Single layers compared by mean nearest-neighbour distance and electron affinity

Using Quantum ESPRESSO at the PBEsol level, we have calculated the mean nearest-neighbour distance and electron affinity of 12 single layers, and the table below sets them side by side.

```
crystal     mean nearest-neighbour distance (Å)  electron affinity (eV)
SnTe                                      2.896                    3.45
ZnI2                                      2.815                    4.05
ZrHfSe4                                   2.658                    5.16
ZrCl2                                     2.575                    2.96
Zr3TiSe4S4                                2.519                    5.44
ZrPtSe2S2                                 2.453                    5.01
TiCdBr3Cl3                                2.437                    5.58
Ta2MoS6                                   2.423                    5.69
GaIn2S3                                   2.422                    4.31
Zr3Cl4F2                                  2.389                    2.93
TiRuCl6                                   2.355                    5.02
AlS                                       2.313                    4.16
```

In the table, SnTe has the largest mean nearest-neighbour distance and AlS the smallest, with values of 2.896 Å and 2.313 Å respectively. For these crystals, knowing the mean nearest-neighbour distance tells us little about the electron affinity, since the two are not clearly related here.